The band gaps of crystals of space group Cm

Using LDA in Quantum ESPRESSO, I worked out the band gaps for 9 crystals of space group Cm, and these calculated values make up the table below. The column for mean atomic mass follows from the formula alone and did not need any calculation.

```
crystal     band gap (eV)  mean atomic mass (u)
Y2ZrSiO7            4.597                 37.19
AlB4N5              1.679                 14.03
Al2Cd3SiO8          1.064                 39.09
Ga2Cd3SiO8          0.747                 45.20
In2Cd3SiO8          0.206                 51.64
InAuSn              0.000                143.50
FeCoNi2             0.000                 58.04
Cu5Mo               0.000                 68.95
Nb4CN3              0.000                 53.21
```

- The series Al2Cd3SiO8 1.064 eV, Ga2Cd3SiO8 0.747 eV, In2Cd3SiO8 0.206 eV replaces one element by the next one down the same group, and the band gap decreases every time.
- Broadly speaking, the mean atomic mass falls as the band gap rises, though there are some exceptions.
- Y2ZrSiO7 and AlB4N5 are a case where the tendency fails, since Y2ZrSiO7 has the larger band gap (4.597 eV compared with 1.679 eV) but a mean atomic mass that is higher (37.19 u compared with 14.03 u).
- The mean band gap is 1.654 eV for the 4 crystals that contain silicon and 0.336 eV for all the others.